### Films with (010) faces: surface energy and electron affinity

Below are 16 films with (010) faces with their surface energy and electron affinity. All values come from PBEsol calculations run in GPAW.

| crystal | crystal structure | film | surface energy (J/m²) | electron affinity (eV) |
|---|---|---|---|---|
| LiAsSe2(010) | Cc | 8.1 Å | 0.238 | 4.6 |
| AlInO3(010) | Cc | 6.1 Å | 1.281 | 4.4 |
| AlIn5As6(010) | Cm | 19.1 Å | 0.564 | 4.4 |
| Ge5Te4S(010) | Cm | 6.1 Å | 0.442 | 4.3 |
| Si4GeC(010) | Cm | 3.6 Å | 1.070 | 4.3 |
| AlGa2As3(010) | Cm | 12.1 Å | 0.769 | 4.2 |
| Al3InBi3As(010) | Cm | 8.9 Å | 0.409 | 4.0 |
| Mg2ZnHg2Te5(010) | Cm | 9.0 Å | 0.265 | 3.9 |
| Ga4SbAs3(010) | Cm | 4.1 Å | 0.480 | 3.8 |
| Al2InSbAs2(010) | Imm2 | 4.2 Å | 0.551 | 3.8 |
| Mg2SnO4(010) | Pbam | 14.7 Å | 1.071 | 3.7 |
| YS2(010) | C2/m | 4.3 Å | 0.664 | 3.4 |
| NaLiY2Se4(010) | C2/m | 10.1 Å | 0.829 | 3.3 |
| CsPbI3(010) | Pnma | 9.5 Å | 0.164 | 3.0 |
| BaHfAg2O4(010) | C2/m | 8.5 Å | 0.530 | 2.6 |
| SrF2(010) | Pnma | 3.8 Å | 0.421 | 1.5 |

At the two ends of the surface energy range are AlInO3(010), with 1.281 J/m², and CsPbI3(010), with 0.164 J/m². Knowing the electron affinity of a crystal in this table says little about its surface energy. Averaged over the 3 crystals that contain oxygen, the surface energy is 0.961 J/m². For the rest it is 0.528 J/m².